### Table of ionisation energy, electron affinity, band gap and mean nearest-neighbour distance for films that contain aluminium

For 11 films that contain aluminium I calculated the ionisation energy, electron affinity, band gap and mean nearest-neighbour distance with PBE in Quantum ESPRESSO. The results are in the table that follows.

\begin{tabular}{lrrrrrr}
\hline
crystal & crystal structure & film & ionisation energy (eV) & electron affinity (eV) & band gap (eV) & mean nearest-neighbour distance (Å) \\
\hline
Al3Ga2As5(11-20) & R3m & 6.1 Å & 5.21 & 4.9 & 0.33 & 2.4706 \\
Al4GeO8(001) & C2/m & 15.2 Å & 6.58 & 4.7 & 1.88 & 1.8037 \\
AlGaIn2N4(010) & Cm & 6.7 Å & 5.46 & 4.5 & 1.01 & 1.9391 \\
AlInO3(010) & Cc & 6.1 Å & 6.40 & 4.4 & 2.03 & 1.7966 \\
AlIn2AsP2(11-20) & P3m1 & 8.3 Å & 5.32 & 3.9 & 1.39 & 2.4743 \\
AlGaInP3(11-20) & P3m1 & 4.0 Å & 5.71 & 3.7 & 2.03 & 2.3483 \\
TaAlO4(010) & Pbcn & 11.4 Å & 6.99 & 3.6 & 3.41 & 1.8464 \\
AlN(10-10) & wurtzite & 5.4 Å & 5.65 & 3.1 & 2.53 & 1.8024 \\
YAl2InN4(11-20) & P3m1 & 6.8 Å & 4.45 & 3.0 & 1.40 & 1.9298 \\
YScAlN3(11-20) & P3m1 & 4.8 Å & 3.46 & 2.8 & 0.68 & 2.0535 \\
ScAl3N4(010) & Cm & 6.5 Å & 5.02 & 2.5 & 2.49 & 1.8626 \\
\hline
\end{tabular}

Sorting the table by band gap puts most crystals in roughly the reverse order by mean nearest-neighbour distance, so a larger band gap usually means a smaller mean nearest-neighbour distance. I find that TaAlO4(010) and AlInO3(010) break the tendency. TaAlO4(010) has the larger band gap (3.41 eV to 2.03 eV), while its mean nearest-neighbour distance, 1.8464 Å, is larger than that of AlInO3(010), 1.7966 Å. Mean band gap: 2.44 eV for the 3 crystals that contain oxygen, 1.48 eV for the others.